## Crystals of two elements: density and mean nearest-neighbour distance

For this exercise I calculated the density and mean nearest-neighbour distance of 13 crystals of two elements with optB86b-vdW, running VASP, and collected the results in the table below. Unlike the other columns, the mean atomic mass needs no calculation beyond the formula.

| crystal | mean atomic mass (u) | density (g/cm³) | mean nearest-neighbour distance (Å) |
|---|---|---|---|
| YSn3 (Cu3Au type) | 111.26 | 7.187 | 3.31 |
| Na3Bi (P6_3/mmc) | 69.49 | 3.765 | 3.17 |
| YRh (CsCl type) | 95.91 | 8.091 | 2.95 |
| TaAg3 (Cu3Au type) | 126.14 | 11.941 | 2.92 |
| Ti3W5 (Im-3m) | 132.85 | 14.020 | 2.73 |
| Al5Cu (P-3m1) | 33.08 | 3.530 | 2.71 |
| ReGe2 (I4/mmm) | 110.49 | 11.992 | 2.71 |
| MnPd (P4/mmm) | 80.68 | 9.405 | 2.69 |
| Al2Pt (I4/mcm) | 83.01 | 8.477 | 2.64 |
| AlRu (CsCl type) | 64.03 | 7.945 | 2.59 |
| ZnNi (CsCl type) | 62.04 | 8.729 | 2.48 |
| VN (WC type) | 32.47 | 6.348 | 2.05 |
| SiC (P6_3/mmc) | 20.05 | 2.048 | 1.79 |

No crystal in the table has a mean nearest-neighbour distance above that of YSn3 (3.31 Å) or below that of SiC (1.79 Å). On the whole, mean nearest-neighbour distance rises with mean atomic mass in this table, though not in every case. There are exceptions, such as ReGe2 and Na3Bi: ReGe2 has the higher mean atomic mass (110.49 u against 69.49 u), yet its mean nearest-neighbour distance is smaller (2.71 Å against 3.17 Å).